## Table of mean nearest-neighbour distance and surface energy for films that contain sodium

The table lists the mean nearest-neighbour distance and surface energy of 10 films that contain sodium. All values were calculated with PET-MAD-S 1.6+D3(BJ) in UPET 0.3.1.

```
crystal	crystal structure	film	mean nearest-neighbour distance (Å)	surface energy (J/m²)
NaLi2Sc3N3Cl3(010)	Cm	10.0 Å	2.17	1.429
NaSnN(11-20)	P6_3mc	6.6 Å	2.14	0.979
Na2PdC2(11-20)	P-3m1	6.7 Å	1.89	0.637
NaS(11-20)	P6_3/mmc	11.1 Å	2.46	0.628
NaF(001)	rock salt	13.9 Å	2.28	0.542
Na6BiSb(11-20)	P-6m2	10.7 Å	3.06	0.501
Na4ZnCdS4(001)	I222	10.9 Å	2.55	0.464
Na3Li3I2Cl4(110)	P2/m	3.5 Å	2.43	0.429
NaBr(110)	rock salt	8.4 Å	2.86	0.421
NaBiS2(010)	Fdd2	5.8 Å	2.59	0.410
```

In most cases, a higher surface energy goes with a smaller mean nearest-neighbour distance. There may be exceptions. The trend does not hold for NaLi2Sc3N3Cl3(010) and Na2PdC2(11-20). NaLi2Sc3N3Cl3(010) has a surface energy of 1.429 J/m² and Na2PdC2(11-20) one of 0.637 J/m². Still, the mean nearest-neighbour distance of NaLi2Sc3N3Cl3(010) is larger: 2.17 Å against 1.89 Å. For surface energy, Na2PdC2(11-20) and NaS(11-20) are almost equal (0.637 J/m² and 0.628 J/m²). For mean nearest-neighbour distance, they are clearly apart (1.89 Å and 2.46 Å). The highest surface energy belongs to NaLi2Sc3N3Cl3(010), with 1.429 J/m². The lowest surface energy belongs to NaBiS2(010), with 0.410 J/m².